Computed maximum zone-centre phonon frequency without LO shift and bulk modulus for a set of crystals of space group Pmmn

For 6 crystals of space group Pmmn, the maximum zone-centre phonon frequency without LO shift and bulk modulus were calculated with EAM using LAMMPS, and the results are given below. The mean atomic mass listed in the table follows from the formula of each crystal rather than from the computed results.

| crystal | max. phonon at Γ, no LO shift (cm⁻¹) | mean atomic mass (u) | bulk modulus (GPa) |
|---|---|---|---|
| Al5Cu | 405.98 | 33.1 | 120.45 |
| CoCu | 301.11 | 61.2 | 135.47 |
| Co3Ag | 274.78 | 71.2 | 159.08 |
| NiPd | 253.75 | 82.6 | 157.71 |
| TiAgPd2 | 232.04 | 92.1 | 143.62 |
| CuAg | 201.75 | 85.7 | 110.75 |

At the upper end of the range of bulk modulus lies Co3Ag with 159.08 GPa. At the lower end lies CuAg with 110.75 GPa. From these values, no systematic dependence of the mean atomic mass on the bulk modulus can be identified. A mean bulk modulus of 122.22 GPa is obtained for the 3 crystals that contain copper, compared with 153.47 GPa for the others.